**Computed change in volume per atom and distance to the site's neighbours of selected iron-doped crystals**

For 14 iron-doped crystals, the change in volume per atom and distance to the site's neighbours were computed with r2SCAN, using VASP. The results are given in the table.

```
crystal     crystal structure                      defect  change in volume (%)  mean distance to neighbours (Å)
TiPN3                    Amm2  Fe-doped, cell of 30 atoms                  -0.7                             1.95
CaZn2O3                  P3m1  Fe-doped, cell of 24 atoms                   0.6                             1.99
MnRh2O4                spinel  Fe-doped, cell of 28 atoms                  -0.6                             2.00
Re2C                 P6_3/mmc  Fe-doped, cell of 24 atoms                  -1.3                             2.08
Si                       Cmcm  Fe-doped, cell of 36 atoms                  -0.6                             2.27
Cr2CdS4                spinel  Fe-doped, cell of 28 atoms                  -1.9                             2.35
Al3As2P                  P3m1  Fe-doped, cell of 24 atoms                  -0.2                             2.41
Ga3In2As4P                R3m  Fe-doped, cell of 30 atoms                  -0.3                             2.44
AlGaIn2As4              P-42m  Fe-doped, cell of 32 atoms                  -1.5                             2.44
GaIr                CsCl type  Fe-doped, cell of 32 atoms                  -0.8                             2.54
HgTe              zinc blende  Fe-doped, cell of 32 atoms                  -1.5                             2.63
VSe                      Cmcm  Fe-doped, cell of 32 atoms                  -0.2                             2.64
Al2CoRu                  R-3m  Fe-doped, cell of 32 atoms                   0.6                             2.70
PtIrMo6                  Pm-3  Fe-doped, cell of 32 atoms                  -0.4                             2.74
```

The distance to the site's neighbours ranges from 1.95 Å for Fe-doped TiPN3 to 2.74 Å for Fe-doped PtIrMo6. Sorting the table by change in volume per atom does not bring the distance to the site's neighbours into any recognizable order.